### Sheets that contain sulfur: work function, interlayer binding energy and layer spacing

The numbers below are calculated, not measured: work function, interlayer binding energy and layer spacing for 6 sheets that contain sulfur, obtained with PBE+D3(BJ) in GPAW.

```
crystal	form	work function (eV)	binding energy of the two layers (J/m²)	layer spacing (Å)
B2TeS2	parallel, S over S	3.68	0.32	10.007
Ta2SiS2	parallel, S over Ta	5.09	0.52	8.749
VS2	parallel, S over a deeper S	5.54	0.59	5.634
TiS2	parallel, S over S	5.81	0.34	6.134
TaS2	turned 180°, S over Ta	5.95	0.50	6.035
NbS2	turned 180°, S over a hollow	6.12	0.57	5.802
```

The highest interlayer binding energy in the table belongs to VS2 (0.59 J/m²). The lowest belongs to B2TeS2 (0.32 J/m²). As a rough rule, crystals with a higher interlayer binding energy here tend to have a smaller layer spacing, though not in every case. Ta2SiS2 and TiS2 go against the trend. The interlayer binding energy is higher for Ta2SiS2 (0.52 J/m² versus 0.34 J/m²), but the layer spacing of Ta2SiS2 (8.749 Å) is larger than that of TiS2 (6.134 Å).